For 11 crystals of two elements, the table reports the bulk modulus, elastic constant C13 and minimum optical phonon frequency. These are calculated values: VASP 6.6.1 was used with PBEsol throughout. The column with the mean atomic mass is derived from the formula of each crystal rather than calculated.

```
crystal	bulk modulus (GPa)	mean atomic mass (u)	C13 (GPa)	min. optical phonon at Γ (cm⁻¹)
NbSi2 (P6_422)	188	49.69	83	141.86
GaN (R-3m)	151	41.87	36	106.64
WC (WC type)	410	97.93	190	589.96
LaBr3 (P6_3/m)	32	94.66	29	73.13
WO3 (P6/mmm)	186	57.96	32	-266.74
Al2O3 (R-3)	199	20.39	76	277.31
SiC (wurtzite)	222	20.05	56	253.36
Ta2Mo (I4/mmm)	231	152.62	170	140.39
Co2Mo (P6_3/mmc)	299	71.27	181	71.89
CsNa2 (P6_3/mmc)	5	59.63	3	24.10
NbMo5 (P4/mmm)	265	95.44	161	106.43
```

WC has the highest elastic constant C13 in this set, 190 GPa, while CsNa2 has the lowest, 3 GPa. Crystals with a higher bulk modulus mostly have a higher elastic constant C13 as well, though not in every case. Compare SiC with NbSi2. Although SiC has the higher bulk modulus (222 GPa, against 188 GPa for NbSi2), its elastic constant C13 of 56 GPa is lower than the 83 GPa of NbSi2. For the 3 crystals in the table that contain molybdenum, the elastic constant C13 averages 171 GPa, while the remaining crystals average 63 GPa. Some entries in the phonon frequency column are negative. These stand for imaginary frequencies, and they show that the structure, as given, is not stable.